**Crystals that contain germanium: band gaps**

The band gaps given here for 18 crystals that contain germanium are calculated values (revPBE, ABINIT 10.8.3). Atomic positions and cell parameters were taken from earlier relaxations with PBEsol. Mean atomic masses were computed from the formula of each crystal and are not results of the calculations.

| crystal | mean atomic mass (u) | band gap (eV) |
|---|---|---|
| Ti2GeO6 (C2) | 29 | 3.815 |
| GeTe2O6 (P2_1/c) | 47 | 3.711 |
| GeO2 (P3_221) | 35 | 3.384 |
| SiGeO4 (Cmmm) | 27 | 3.160 |
| GeO2 (Fd-3m) | 35 | 2.947 |
| Zr2SiGeO8 (Pm) | 34 | 2.450 |
| ZrSiGeSnO8 (Pm) | 37 | 1.940 |
| SiGeSn2O8 (Pm) | 39 | 1.619 |
| GeSiC2 (P31m) | 31 | 0.798 |
| SiGe (zinc blende) | 50 | 0.630 |
| Si2Ge (P3m1) | 43 | 0.578 |
| SiGe3 (P-4m2) | 61 | 0.339 |
| Li2GePbTe4 (I-4) | 101 | 0.193 |
| GeSb2Te2Se2 (R3m) | 104 | 0.000 |
| GeBi2Te2Se2 (R3m) | 129 | 0.000 |
| V12CdHgGe2 (Fm-3) | 67 | 0.000 |
| V6HgGe (Pm-3) | 72 | 0.000 |
| Si2GeC (P-4m2) | 35 | 0.000 |

- For most pairs of crystals in the table, the one with the larger band gap has the lower mean atomic mass.
- GeTe2O6 and GeSiC2 do not follow this trend. GeTe2O6 has the larger band gap (3.711 eV against 0.798 eV), but its mean atomic mass is higher (47 u against 31 u).
- The mean band gap is 2.878 eV over the 8 entries that contain oxygen and 0.254 eV over all other entries.